# Computed maximum gap near the Fermi level and maximum atomic spin moment of selected point defects in crystals that contain lithium

This brief collects calculated values of maximum gap near the Fermi level and maximum atomic spin moment for 8 point defects in crystals that contain lithium. All calculations were done with AM05 in VASP. Structural relaxation was done beforehand, with r2SCAN.

| crystal | crystal structure | defect | max. gap near the Fermi level (eV) | max. spin moment of an atom (μB) |
|---|---|---|---|---|
| Li6PBrO5 | F-43m | P vacancy, cell of 51 atoms | 4.092 | 1.0 |
| KLi4NbO5 | P-1 | Li-on-Nb antisite, cell of 44 atoms | 3.153 | 0.7 |
| Li3ClO | Pm-3m | N-doped, cell of 40 atoms | 3.783 | 0.5 |
| Li3BrCl2 | Immm | Te-doped, cell of 30 atoms | 3.617 | 0.4 |
| Li5NCl2 | R-3m | C-doped, cell of 32 atoms | 1.235 | 0.3 |
| LiNbO3 | R-3 | Sn-doped, cell of 40 atoms | 3.650 | 0.2 |
| Li2NiO2 | Immm | Li vacancy, cell of 44 atoms | 0.446 | 0.1 |
| Li3PS4 | I-42m | Li vacancy (site 2 of 2), cell of 31 atoms | 2.841 | 0.1 |

In most cases, a crystal whose maximum gap near the Fermi level is larger also has a larger maximum atomic spin moment. The trend does not hold for Sn-doped LiNbO3 and the Li-on-Nb antisite in KLi4NbO5. Although Sn-doped LiNbO3 has a larger maximum gap near the Fermi level (3.650 eV versus 3.153 eV), its maximum atomic spin moment is smaller, at 0.2 μB compared with 0.7 μB. The maximum gap near the Fermi level is largest for the P vacancy in Li6PBrO5 and smallest for the Li vacancy in Li2NiO2, with values of 4.092 eV and 0.446 eV.